**Table of computed elastic constant C44, transverse speed of sound and mean nearest-neighbour distance for crystals that contain platinum**

The table below lists the elastic constant C44, transverse speed of sound and mean nearest-neighbour distance of 11 crystals that contain platinum. All values were calculated with SevenNet-l3i5 in SevenNet 0.13.0.

| crystal | structure | C44 (GPa) | transverse speed of sound (km/s) | mean nearest-neighbour distance (Å) |
|---|---|---|---|---|
| PtSn | CsCl type | 1 | 0.3 | 2.928 |
| Pt3Sn | Cu3Au type | 44 | 1.6 | 2.874 |
| ZrPt3 | Cu3Au type | 73 | 2.0 | 2.867 |
| MgPtSb | half-Heusler | 34 | 1.8 | 2.753 |
| YGaPt2 | P6_3/mmc | 38 | 1.6 | 2.732 |
| Cu3Pt | Cu3Au type | 85 | 2.2 | 2.633 |
| Fe3Pt2 | P4/mmm | 37 | 1.7 | 2.607 |
| CoNiPtRu3 | P4mm | 103 | 2.4 | 2.575 |
| Al3NiPtRu | P4mm | 48 | 2.1 | 2.559 |
| MnFeNi3Pt3 | P-4m2 | 86 | 2.2 | 2.558 |
| CoCu2Pt | R3m | 47 | 2.3 | 2.557 |

Among the crystals in the table, PtSn has the largest mean nearest-neighbour distance, at 2.928 Å, and CoCu2Pt has the smallest mean nearest-neighbour distance, at 2.557 Å. As a rule, though with some deviations, the crystals whose transverse speed of sound is higher are those whose mean nearest-neighbour distance is smaller. ZrPt3 and YGaPt2 do not follow the tendency. The transverse speed of sound is 2.0 km/s for ZrPt3 and 1.6 km/s for YGaPt2, so higher for ZrPt3, while the mean nearest-neighbour distance of ZrPt3 (2.867 Å) is larger than that of YGaPt2 (2.732 Å).

These calculations make no statement about whether the crystals can all be obtained, and certain of them are known only as computed structures.